# Log entry: mean nearest-neighbour distance and density of elemental crystals

Calculated values, r2SCAN+SOC in the unnamed plane-wave code: mean nearest-neighbour distance and density for 14 elemental crystals, one row per crystal.

| crystal | mean nearest-neighbour distance (Å) | density (g/cm³) |
|---|---|---|
| Au (fcc) | 2.9068 | 18.83 |
| Ta (Pm-3n) | 2.7212 | 16.27 |
| Ta (Fd-3m) | 2.8540 | 16.21 |
| Ag (fcc) | 2.9010 | 10.38 |
| Cu (fcc) | 2.5295 | 9.22 |
| Nb (Fddd) | 2.7409 | 8.40 |
| Nb (Fd-3m) | 2.8650 | 8.23 |
| Zn (hcp) | 2.6185 | 7.56 |
| In (bcc) | 3.2518 | 7.20 |
| V (Fddd) | 2.4135 | 6.30 |
| La (hcp) | 3.7182 | 6.07 |
| Ti (Fddd) | 2.7617 | 4.62 |
| C (diamond) | 1.5417 | 3.54 |
| Na (I4/mmm) | 3.6582 | 1.01 |

I get the smallest mean nearest-neighbour distance for C (1.5417 Å) and the largest mean nearest-neighbour distance for La (3.7182 Å). I find no clear relation between the mean nearest-neighbour distance and the density in this table. Au and Ag have nearly the same mean nearest-neighbour distance (2.9068 Å and 2.9010 Å), but clearly different densities (18.83 g/cm³ and 10.38 g/cm³).